What follows is a table of densities of states near the Fermi level for 10 crystals that contain ruthenium, computed with WC in Quantum ESPRESSO 7.5. All calculations start from structures already relaxed with r2SCAN. Keep in mind that the mean atomic mass is simply worked out from the formula.

```
crystal     structure  mean atomic mass (u)  DOS within 0.2 eV of the Fermi level (states/eV per atom)
RuB2             Pmmn                 40.90                                                       0.21
SrCaRu2O6       I-42m                 42.58                                                       0.49
CaRu2PbO6       I-42m                 54.54                                                       0.56
Al2CuRu          Cmme                 54.64                                                       0.48
FeRuBi2O6          R3                 67.09                                                       0.62
HfNiRu2Si4         Pm                 68.96                                                       0.34
NiCuRu           Imm2                 74.44                                                       1.52
Ru2Si        P6_3/mmc                 76.74                                                       1.33
TaCo3Ru3Mo      P-4m2                 94.61                                                       0.93
RhRu2            Cmcm                101.68                                                       0.84
```

NiCuRu has the highest density of states near the Fermi level here (1.52 states/eV per atom), and RuB2 the lowest (0.21 states/eV per atom). By and large, the mean atomic mass is higher for crystals whose density of states near the Fermi level is higher. Against the tendency, CaRu2PbO6 and HfNiRu2Si4 stand the other way round in mean atomic mass: CaRu2PbO6 has the higher density of states near the Fermi level (0.56 states/eV per atom vs. 0.34 states/eV per atom), but a mean atomic mass of 54.54 u, which is lower than 68.96 u. NiCuRu and RhRu2 break the pattern as well. The density of states near the Fermi level of NiCuRu is higher, at 1.52 states/eV per atom compared with 0.84 states/eV per atom, but its mean atomic mass (74.44 u) is lower than that of RhRu2 (101.68 u). Some of the crystals listed exist only on paper, and calculations of this kind do not settle whether all of them can be made.